### Crystals that contain potassium: minimum optical phonon frequency, shear modulus and elastic constant C13

Below, 10 crystals that contain potassium with their minimum optical phonon frequency, shear modulus and elastic constant C13, each value calculated at the PET-OMat-S level in UPET 0.3.1.

| crystal | min. optical phonon at Γ (cm⁻¹) | shear modulus (GPa) | C13 (GPa) |
|---|---|---|---|
| K4PbP2 (R-3m) | −114.8 | 8 | 6 |
| KGeAsCl2 (P-6m2) | −175.8 | 5 | 9 |
| KTiAsCl2 (P-6m2) | 73.4 | 9 | 14 |
| KNbCuN2 (P-4m2) | 64.9 | 20 | 20 |
| KEuPt2As2 (P-3m1) | 41.4 | 17 | 20 |
| KSbN2O8 (R-3) | −41.2 | 32 | 22 |
| KLaSn2S6 (P4/mmm) | −80.5 | 20 | 30 |
| KNiO2 (I-42d) | 97.9 | 17 | 44 |
| K2HfMoO6 (P4/mmm) | −270.7 | 99 | 57 |
| KGdCr2O6 (P4/mmm) | −55.5 | 61 | 110 |

Shear modulus tends to follow elastic constant C13: the entries with a higher elastic constant C13 mostly show a higher shear modulus. The tendency breaks for KNiO2 and KNbCuN2. Although the elastic constant C13 of KNiO2 (44 GPa) is higher than that of KNbCuN2 (20 GPa), the shear modulus of KNiO2 (17 GPa) is lower than that of KNbCuN2 (20 GPa). Elastic constant C13 ranges from 6 GPa for K4PbP2 to 110 GPa for KGdCr2O6.

In this table an imaginary frequency is listed as a negative number. Any such entry shows that the structure, as given, is not stable. Caveat: the calculations say nothing about synthesis. Some of these crystals exist only on paper.